**Point defects in crystals that contain sulfur: maximum shift of a host atom and defect formation energy**

Using UPET with PET-OMAD-S+D3(BJ), we computed the maximum shift of a host atom and defect formation energy of 14 point defects in crystals that contain sulfur. The table gives the values.

| crystal | crystal structure | defect | max. shift of a host atom (Å) | defect formation energy (eV) |
|---|---|---|---|---|
| W3MoSe2S6 | Cm | S-on-Se antisite (next to 3 W), cell of 36 atoms | 0.03 | −0.68 |
| Zn2SeS | P-4m2 | Li interstitial, +2% biaxial strain in the (001) plane, cell of 33 atoms | 0.17 | −0.49 |
| GeSnSeS3 | C2/m | Cu interstitial, cell of 25 atoms | 0.13 | −0.27 |
| Cd2TeS | P-4m2 | S interstitial, cell of 33 atoms | 1.10 | 0.56 |
| W2SeS3 | P3m1 | Se vacancy, cell of 23 atoms | 0.04 | 3.07 |
| Hf2Se3S | P3m1 | Se-on-S antisite, −2% biaxial strain in the (0001) plane, cell of 24 atoms | 0.03 | 0.63 |
| WSeS | – | W vacancy, sheet, cell of 35 atoms | 0.07 | 4.98 |
| ZrPtSn2Se4S4 | – | Sn-on-Se antisite (next to 1 Pt and 2 Sn), sheet, cell of 36 atoms | 0.46 | 1.08 |
| W4Se7S | P3m1 | S-on-W antisite (site 2 of 4), cell of 36 atoms | 0.09 | 4.33 |
| WS2 | – | W vacancy, sheet, cell of 35 atoms | 0.08 | 5.71 |
| Mo2TeSe2S | P3m1 | Te interstitial, cell of 25 atoms | 2.74 | 3.96 |
| Zn3CdSe2S2 | Cm | S vacancy (next to 3 Cd and 1 Zn), +2.4% biaxial strain in the (11-20) plane, cell of 31 atoms | 0.52 | 2.89 |
| WMoSeS3 | P3m1 | Mo-on-W antisite, cell of 24 atoms | 0.00 | −0.23 |
| Zn3SeS2 | Cm | S vacancy (site 1 of 2), +1.2% biaxial strain in the (11-20) plane, cell of 23 atoms | 0.66 | 4.12 |

The highest defect formation energy in the table was found for the W vacancy in WS2, at 5.71 eV. The lowest defect formation energy was that of the S-on-Se antisite in W3MoSe2S6, at −0.68 eV. Sorting the crystals by defect formation energy did not bring the maximum shift of a host atom into any clear order.

Each defect was neutral, and atoms were exchanged with the pure elements in computing its energy.